### Calculated values of density of states near the Fermi level and defect formation energy for point defects in crystals that contain titanium

Calculations with PBEsol in GPAW 26.7.0 supply the density of states near the Fermi level and defect formation energy of 10 point defects in crystals that contain titanium, and the table collects the results.

```json
[
  {"crystal": "YTiGe", "crystal structure": "P4/nmm", "defect": "H interstitial, cell of 25 atoms", "DOS within 0.4 eV of the Fermi level (states/eV per atom)": 0.983, "defect formation energy (eV)": -0.909},
  {"crystal": "Ti3Al5", "crystal structure": "Pmmm", "defect": "Ti-on-Al antisite (site 2 of 4), cell of 32 atoms", "DOS within 0.4 eV of the Fermi level (states/eV per atom)": 0.711, "defect formation energy (eV)": 0.161},
  {"crystal": "ZrHfTiN3", "crystal structure": "P3m1", "defect": "Ti-on-Zr antisite, +1.5% biaxial strain in the (0001) plane, cell of 24 atoms", "DOS within 0.4 eV of the Fermi level (states/eV per atom)": 0.361, "defect formation energy (eV)": 0.412},
  {"crystal": "TiTaAl6", "crystal structure": "P-6m2", "defect": "Al vacancy (site 2 of 2), cell of 23 atoms", "DOS within 0.4 eV of the Fermi level (states/eV per atom)": 0.540, "defect formation energy (eV)": 1.219},
  {"crystal": "TiTaNbC3", "crystal structure": "Pm", "defect": "O interstitial, cell of 25 atoms", "DOS within 0.4 eV of the Fermi level (states/eV per atom)": 0.307, "defect formation energy (eV)": 2.118},
  {"crystal": "Ti3NbSi4", "crystal structure": "Pmmm", "defect": "Si vacancy (site 2 of 2), cell of 31 atoms", "DOS within 0.4 eV of the Fermi level (states/eV per atom)": 0.662, "defect formation energy (eV)": 2.252},
  {"crystal": "Ti2AlMo", "crystal structure": "Heusler", "defect": "Ti vacancy, cell of 31 atoms", "DOS within 0.4 eV of the Fermi level (states/eV per atom)": 0.777, "defect formation energy (eV)": 3.077},
  {"crystal": "Ti4AlGeC2", "crystal structure": "P-6m2", "defect": "Al vacancy, cell of 31 atoms", "DOS within 0.4 eV of the Fermi level (states/eV per atom)": 0.513, "defect formation energy (eV)": 3.089},
  {"crystal": "TiAlNi2", "crystal structure": "Heusler", "defect": "Al vacancy, cell of 31 atoms", "DOS within 0.4 eV of the Fermi level (states/eV per atom)": 0.784, "defect formation energy (eV)": 3.411},
  {"crystal": "Ti2SnB", "crystal structure": "P6_3/mmc", "defect": "Ti interstitial, cell of 33 atoms", "DOS within 0.4 eV of the Fermi level (states/eV per atom)": 0.459, "defect formation energy (eV)": 4.350}
]
```

The density of states near the Fermi level does not appear to follow the defect formation energy in any clear way for these crystals. The defect formation energy ranges from −0.909 eV for the H interstitial in YTiGe up to 4.350 eV for the Ti interstitial in Ti2SnB, so these two crystals mark the lowest and the highest defect formation energy in the table.

Throughout, the defects carry no charge, and their energies assume that atoms are exchanged with the pure elements.